**Calculated surface energy and mean nearest-neighbour distance for films with (100) faces**

We calculated surface energy and mean nearest-neighbour distance for 15 films with (100) faces. The runs used PET-OMat-S in UPET. Results are in the table.

| crystal | crystal structure | film | surface energy (J/m²) | mean nearest-neighbour distance (Å) |
|---|---|---|---|---|
| Cd2SnTe3(100) | I4/mmm | 6.6 Å | 0.35 | 3.006 |
| Sn(100) | I4_1/amd | 14.8 Å | 0.37 | 3.039 |
| In3SbP2(100) | I-4m2 | 8.6 Å | 0.44 | 2.617 |
| Ni2SiGe(100) | P2_1 | 14.0 Å | 0.54 | 2.354 |
| NiSi2P3(100) | Imm2 | 10.5 Å | 0.81 | 2.223 |
| TiO2(100) | Pbcn | 4.5 Å | 0.99 | 1.800 |
| NiPdSiGe(100) | Pmn2_1 | 8.3 Å | 1.20 | 2.350 |
| Al2Cu(100) | I4/mcm | 15.2 Å | 1.23 | 2.517 |
| Al4CuPt(100) | I422 | 12.3 Å | 1.24 | 2.540 |
| Sc2InNi2(100) | P4/mbm | 10.6 Å | 1.38 | 2.600 |
| NiSi(100) | Pmmn | 8.9 Å | 1.61 | 2.317 |
| ZnCu6(100) | C2/m | 5.1 Å | 1.64 | 2.505 |
| Al2CoNi(100) | I4/mmm | 10.1 Å | 1.75 | 2.443 |
| Mn2Cu3(100) | C2/m | 7.3 Å | 1.78 | 2.520 |
| NiRuMo(100) | C2/m | 9.3 Å | 2.37 | 2.537 |

Knowing the surface energy of a crystal in this table does not help predict its mean nearest-neighbour distance. NiRuMo(100) has the highest surface energy in the table, at 2.37 J/m². Cd2SnTe3(100) has the lowest, at 0.35 J/m².